Using SCAN in VASP, the ionisation energy, electron affinity and band gap were calculated for 10 films that contain lead, and the results are tabulated below. Each structure had first been relaxed with PBEsol.

```
crystal,crystal structure,film,ionisation energy (eV),electron affinity (eV),band gap (eV)
PbSe(001),rock salt,18.3 Å,4.6,3.62,0.9
MgPbO3(11-20),R3c,10.8 Å,7.3,6.18,1.1
PbTe(001),rock salt,12.9 Å,4.6,3.49,1.2
Sn2Pb3Te3Se2(010),Imm2,12.5 Å,4.2,3.53,0.6
Pb2SeS(11-20),P3m1,7.6 Å,4.8,3.07,1.7
CdPbS2(10-10),R-3m,4.6 Å,5.4,3.83,1.6
SnPbTeSe(11-20),R3m,6.6 Å,4.5,4.10,0.4
CdPbO2(010),P2_1/m,8.0 Å,5.3,2.99,2.4
SnPbTeS(11-20),R3m,8.6 Å,4.6,3.65,1.0
PbSO3(010),P2_1/m,10.6 Å,6.5,3.06,3.4
```

- The band gap and the ionisation energy broadly move together: crystals with a larger band gap generally have a higher ionisation energy.
- Compare Pb2SeS(11-20) with MgPbO3(11-20): the band gap is 1.7 eV against 1.1 eV, so larger for Pb2SeS(11-20), while the ionisation energy of Pb2SeS(11-20) is lower, 4.8 eV against 7.3 eV.
- The mean band gap is 2.3 eV over the 3 crystals that contain oxygen and 1.1 eV over the remainder.